The following table holds density and volume per atom of 10 crystals that contain zinc, as computed with PET-OMAD-S in UPET 0.3.1. Mean atomic mass needs no calculation. The formula fixes it.

\begin{tabular}{lrrr}
\hline
crystal & density (g/cm³) & volume per atom (Å³) & mean atomic mass (u) \\
\hline
MgZnO2 (P-4m2) & 4.257 & 11.87 & 30.4 \\
MgZn2O3 (C2) & 4.746 & 11.84 & 33.8 \\
Zn2CdO3 (Cm) & 6.152 & 13.10 & 48.5 \\
ZnBeSe2 (P-4m2) & 4.942 & 19.52 & 58.1 \\
LiZn2Rh (Heusler) & 7.655 & 13.05 & 60.2 \\
ZnGeAs2 (I-42d) & 5.327 & 22.43 & 72.0 \\
Zn3CdCu4Ag4 (Pmm2) & 8.912 & 15.44 & 82.9 \\
Zn5CdTe5Se (P3m1) & 5.707 & 28.04 & 96.4 \\
ZnCdTe2 (Pmn2\_1) & 5.799 & 31.00 & 108.2 \\
Zn4GaHgOs2 (R-3m) & 13.165 & 14.38 & 114.0 \\
\hline
\end{tabular}

The volume per atom is largest for ZnCdTe2 (31.00 Å³) and smallest for MgZn2O3 (11.84 Å³). The volume per atom and the mean atomic mass tend to rise together here: a larger volume per atom usually comes with a higher mean atomic mass. Compare ZnGeAs2 with Zn4GaHgOs2: the volume per atom of ZnGeAs2 is larger (22.43 Å³ against 14.38 Å³), and still its mean atomic mass is lower, at 72.0 u against 114.0 u. For the 3 entries that contain oxygen, the mean volume per atom comes to 12.27 Å³. The other entries give 20.55 Å³.